# Table of density, mean nearest-neighbour distance, degree of spin polarisation near the Fermi level and maximum atomic spin moment for crystals that contain nickel

My calculations with PBE in VASP 6.6.1 gave the density, mean nearest-neighbour distance, degree of spin polarisation near the Fermi level and maximum atomic spin moment of the 18 crystals that contain nickel shown in the table.

| crystal | structure | density (g/cm³) | mean nearest-neighbour distance (Å) | degree of spin polarisation (%) | max. spin moment of an atom (μB) |
|---|---|---|---|---|---|
| Zn2CdNiO4 | Cm | 5.72 | 2.011 | 95 | 1.553 |
| Li2CoNiO4 | P-3m1 | 4.71 | 1.999 | 79 | 0.781 |
| Ni2Pt | CdI2 type | 13.49 | 2.523 | 76 | 0.737 |
| ErFeNiSi2 | I-4m2 | 7.58 | 2.434 | 73 | 2.550 |
| Fe2Co3Ni | P3m1 | 8.59 | 2.489 | 67 | 2.514 |
| CaNiSO | Pmmm | 3.63 | 2.197 | 60 | 0.659 |
| FeNi2Pt | Pmm2 | 12.25 | 2.541 | 58 | 3.056 |
| La2VNiO6 | P4/mmm | 6.83 | 2.074 | 53 | 1.134 |
| ZnFeNi2 | Pmmm | 8.41 | 2.517 | 52 | 2.756 |
| NbCo2Ni | P4/mmm | 8.88 | 2.506 | 50 | 1.265 |
| MnCoNiPb | F-43m | 10.75 | 2.671 | 42 | 3.575 |
| Fe2Ni5Ir | I4/mmm | 10.58 | 2.538 | 37 | 2.889 |
| FeNi3CuPt3 | P-4m2 | 13.99 | 2.592 | 34 | 3.011 |
| Sr2NiOsO6 | P4/mmm | 7.00 | 2.121 | 29 | 1.347 |
| Mn2Al4GaNi | Pmmm | 5.24 | 2.610 | 17 | 2.539 |
| Al3CoNi2 | Cmmm | 5.96 | 2.484 | 3 | 0.256 |
| NiCu3Ru2 | P-3m1 | 9.91 | 2.570 | 2 | 0.325 |
| GdNiRuSi2 | I-4m2 | 7.75 | 2.506 | 1 | 6.802 |

In general I found that a higher density goes together with a larger mean nearest-neighbour distance, but not in every case. For Fe2Co3Ni and Mn2Al4GaNi, the relation is reversed. The density of Fe2Co3Ni is higher (8.59 g/cm³ against 5.24 g/cm³), but its mean nearest-neighbour distance is smaller (2.489 Å against 2.610 Å). At the top of the range for mean nearest-neighbour distance is MnCoNiPb with 2.671 Å, and at the bottom is Li2CoNiO4 with 1.999 Å. PBE usually gives volumes slightly larger than measured ones, and so densities that are slightly too low.